This table gives minimum direct gaps for 6 crystals that contain sulfur. Calculations done in Quantum ESPRESSO at the PBE0 level. Geometry came from an earlier relaxation with PBE, not with the method used here. Not computed: mean atomic mass. It is fixed by the formula.

```
crystal            mean atomic mass (u)  minimum direct gap (eV)
Zr2HfTiS8 (P-4m2)                  55.4                      1.9
NaLiSO (P3m1)                      19.5                      2.2
Zn2CdS3 (P3m1)                     56.6                      3.1
KYS2 (R-3m)                        48.0                      4.8
KLuS2 (R-3m)                       69.5                      5.1
La2SO2 (P-3m1)                     68.4                      5.2
```

For minimum direct gap, La2SO2 is at the top with 5.2 eV and Zr2HfTiS8 at the bottom with 1.9 eV. Trend: larger minimum direct gap, higher mean atomic mass. It holds for most rows, not all. NaLiSO and Zr2HfTiS8 go against this. Minimum direct gap: 2.2 eV for NaLiSO, 1.9 eV for Zr2HfTiS8. Mean atomic mass: 19.5 u for NaLiSO, 55.4 u for Zr2HfTiS8. So NaLiSO has the larger minimum direct gap but the lower mean atomic mass.